### Band gap and mean nearest-neighbour distance of crystals that contain sodium

Listed here are 8 crystals that contain sodium together with their band gap and mean nearest-neighbour distance. The values were computed with PBE in Quantum ESPRESSO.

| crystal | structure | band gap (eV) | mean nearest-neighbour distance (Å) |
|---|---|---|---|
| NaTaO3 | P4/mbm | 2.34 | 2.1060 |
| NaAu2 | cubic Laves | 0.00 | 2.9698 |
| NaPb | P4/mmm | 0.00 | 3.4192 |
| NaLaO2 | I4_1/amd | 3.14 | 2.4408 |
| NaScTeS | P2/m | 0.00 | 2.7304 |
| NaBiSe2 | Imma | 0.00 | 2.9677 |
| NaBiO2 | C2/c | 1.19 | 2.2182 |
| NaBiS2 | P4/mmm | 0.00 | 2.7832 |

The largest mean nearest-neighbour distance in the table is that of NaPb, at 3.4192 Å, and the smallest is that of NaTaO3, at 2.1060 Å. In general, the band gap is smaller where the mean nearest-neighbour distance is larger. NaLaO2 and NaTaO3 do not follow the tendency. The mean nearest-neighbour distance is 2.4408 Å for NaLaO2 and 2.1060 Å for NaTaO3, so larger for NaLaO2, while the band gap of NaLaO2 (3.14 eV) is larger than that of NaTaO3 (2.34 eV). Band gaps calculated with PBE are usually smaller than measured ones.